Calculated formation energy, density and volume per atom of crystals that contain indium

The formation energy, density and volume per atom shown here for 13 crystals that contain indium come from PBEsol calculations run in the unnamed plane-wave code. The mean atomic mass column comes straight from the chemical formula, not from the calculations.

| crystal | structure | formation energy (eV/atom) | mean atomic mass (u) | density (g/cm³) | volume per atom (Å³) |
|---|---|---|---|---|---|
| AlIn3B2Sb6 | C222 | 0.2270 | 93.64 | 5.7 | 27.3 |
| In2NiH4 | I4/mmm | 0.1276 | 41.77 | 6.2 | 11.1 |
| In5P3N2 | R3m | 0.0436 | 69.50 | 5.4 | 21.2 |
| In5Sn | R32 | 0.0074 | 115.47 | 7.4 | 25.9 |
| In4Ag | I4/mmm | 0.0046 | 113.43 | 8.1 | 23.2 |
| Al3In5Sb6AsP | Pm | −0.1118 | 93.22 | 5.1 | 30.3 |
| AlInFe6C2 | Fm-3m | −0.1216 | 50.09 | 7.8 | 10.6 |
| Al2In2Sb3As | Cmm2 | −0.1245 | 90.48 | 5.0 | 30.0 |
| Ga6In2As5N3 | Pm | −0.1282 | 66.54 | 5.9 | 18.8 |
| In5As4P | Cm | −0.1953 | 90.48 | 5.4 | 27.6 |
| Al3Ga2InAs6 | P3m1 | −0.3339 | 65.40 | 4.6 | 23.6 |
| Ga2InN3 | Cmc2_1 | −0.3801 | 49.38 | 6.5 | 12.6 |
| Ti2InN | P6_3/mmc | −1.2201 | 56.14 | 6.7 | 14.0 |

- In most cases, the crystals with a higher mean atomic mass also show a larger volume per atom.
- In4Ag doesn't follow this tendency: its mean atomic mass is higher than that of Al2In2Sb3As (113.43 u against 90.48 u), yet its volume per atom is smaller (23.2 Å³ against 30.0 Å³).
- Among these, Al3In5Sb6AsP has the largest volume per atom (30.3 Å³) and AlInFe6C2 has the smallest volume per atom (10.6 Å³).